Below are 6 crystals of space group Pm-3m with their net spin moment per atom, minimum optical phonon frequency and degree of spin polarisation near the Fermi level, all computed with PBEsol using VASP 6.6.1.

| crystal | net moment per atom (μB) | min. optical phonon at Γ (cm⁻¹) | degree of spin polarisation (%) |
|---|---|---|---|
| TiCo3C | 0.12 | 119.8 | 32.9 |
| HfCo3C | 0.15 | 141.7 | 42.2 |
| InFe3C | 0.65 | 156.8 | 56.0 |
| CeB6 | 0.08 | 177.3 | 56.1 |
| PrB6 | 0.32 | 168.5 | 90.9 |
| CeIr3B | 0.03 | 46.0 | 38.5 |

Of all entries, CeB6 reaches the highest minimum optical phonon frequency, 177.3 cm⁻¹, while CeIr3B has the lowest minimum optical phonon frequency, 46.0 cm⁻¹. Sorting by degree of spin polarisation near the Fermi level roughly sorts by minimum optical phonon frequency as well, with higher minimum optical phonon frequencies mostly among crystals of higher degree of spin polarisation near the Fermi level. Not every pair fits. Although the degree of spin polarisation near the Fermi level of PrB6 is higher than that of CeB6 (90.9 %, 56.1 %), its minimum optical phonon frequency, 168.5 cm⁻¹, is lower than the 177.3 cm⁻¹ of CeB6.